# Films with (11-20) faces that contain tellurium: surface energy and band gap

The calculations cover 13 films with (11-20) faces that contain tellurium. They were run with PBEsol in the unnamed code. The table collects the resulting surface energy and band gap.

```
crystal,crystal structure,film,surface energy (J/m²),band gap (eV)
GeSnTeSe(11-20),R3m,6.3 Å,0.436,0.33
GeSb2Te2Se2(11-20),R-3m,8.5 Å,0.350,0.00
NiTe(11-20),NiAs type,7.9 Å,0.638,0.00
Zn2Cd2TeS3(11-20),P3m1,4.0 Å,0.205,2.63
Cd4TeS3(11-20),R-3m,7.8 Å,0.524,0.21
Hg2TeSe(11-20),P3m1,8.9 Å,0.124,0.76
CdHgTeS(11-20),R3m,6.5 Å,0.225,0.99
Pb5Te3Se2(11-20),R-3m,6.7 Å,0.510,0.00
CdHg4Te4Se(11-20),R3m,4.6 Å,0.152,1.35
Zn4HgTe2Se3(11-20),R3m,8.3 Å,0.222,1.39
GaInTe2(11-20),R-3m,8.5 Å,0.298,0.00
CrTe(11-20),NiAs type,6.1 Å,0.719,0.00
PdTe2(11-20),CdI2 type,8.1 Å,0.747,0.00
```

Look at the surface energy and the band gap side by side. Where the surface energy is higher, the band gap is mostly smaller. An exception appears with Cd4TeS3(11-20) and GaInTe2(11-20). Of the two, Cd4TeS3(11-20) has the higher surface energy: 0.524 J/m² versus 0.298 J/m². Its band gap, however, is larger: 0.21 eV versus 0.00 eV.